### Crystals that contain antimony compared by volume per atom and density

We ran PET-OMAD-S calculations in UPET for 9 crystals that contain antimony, and the table gives their volume per atom and density. The mean atomic mass is fixed by the chemical formula rather than computed.

| crystal | volume per atom (Å³) | density (g/cm³) | mean atomic mass (u) |
|---|---|---|---|
| Al2Ga2Sb3P (P-4m2) | 26.49 | 4.6 | 73.71 |
| B3SbAs2 (Imm2) | 14.92 | 5.6 | 50.67 |
| NaLi2Sb (Heusler) | 19.37 | 3.4 | 39.66 |
| Sb4Te5Se (C2/m) | 30.51 | 6.6 | 120.40 |
| Al2Ga3Sb5 (I-4m2) | 28.76 | 5.0 | 87.19 |
| Ga2InSb3 (R3) | 30.47 | 5.6 | 103.26 |
| MgVSbO6 (Cm) | 11.69 | 4.6 | 32.56 |
| Al3Ga2InSb6 (Cm) | 29.77 | 5.0 | 88.81 |
| Ni6SbTe2 (I4mm) | 14.93 | 9.0 | 81.01 |

In most pairs, the crystal with the higher mean atomic mass also has the larger volume per atom. An exception appears with B3SbAs2 (mean atomic mass 50.67 u, volume per atom 14.92 Å³) and NaLi2Sb (mean atomic mass 39.66 u, volume per atom 19.37 Å³): the crystal with the higher mean atomic mass, B3SbAs2, has the smaller volume per atom. Sb4Te5Se tops the table in volume per atom with 30.51 Å³, while MgVSbO6 comes last with 11.69 Å³. Averaged over the 4 crystals that contain gallium, the volume per atom is 28.87 Å³, against 18.28 Å³ for the rest. Not all of the crystals listed here are necessarily possible to make, and calculations of this kind cannot tell. Some exist only on paper.